Crystals that contain tungsten: Debye temperature, bulk modulus, formation energy and electron mean free path at 300 K

For 10 crystals that contain tungsten, the table gives the Debye temperature, bulk modulus, formation energy and electron mean free path at 300 K. These are calculated values, obtained with PBEsol in the unnamed code.

| crystal | structure | elastic Debye temperature (K) | bulk modulus (GPa) | formation energy (eV/atom) | electron mean free path at 300 K (nm) |
|---|---|---|---|---|---|
| V3WSi2 | Fmm2 | 523 | 224.0 | −0.42 | 2.0 |
| VWC2 | Pmm2 | 664 | 345.8 | −0.17 | 2.9 |
| AgIrWMo | Pmm2 | 380 | 281.2 | 0.17 | 4.5 |
| TaWMo2As4 | Pmm2 | 420 | 201.1 | −0.27 | 6.4 |
| VWN2 | Imm2 | 724 | 385.7 | −0.93 | 6.8 |
| Al2WMo5 | P-4m2 | 494 | 244.1 | −0.22 | 7.3 |
| VW2CN2 | Amm2 | 676 | 381.7 | −0.55 | 8.2 |
| W5Mo3 | R32 | 376 | 300.3 | 0.09 | 8.6 |
| CoNiW2 | Pmmm | 414 | 295.9 | 0.02 | 9.2 |
| TaWSi2Ge2 | Amm2 | 514 | 194.0 | −0.30 | 13.3 |

The electron mean free path at 300 K spans a range from 2.0 nm for V3WSi2 up to 13.3 nm for TaWSi2Ge2, which mark the shortest and longest values in the set. There is no clear trend linking the electron mean free path at 300 K to the Debye temperature in this set. Among these crystals, 4 contain vanadium. Their mean electron mean free path at 300 K is 5.0 nm, while the rest have a mean electron mean free path at 300 K of 8.2 nm.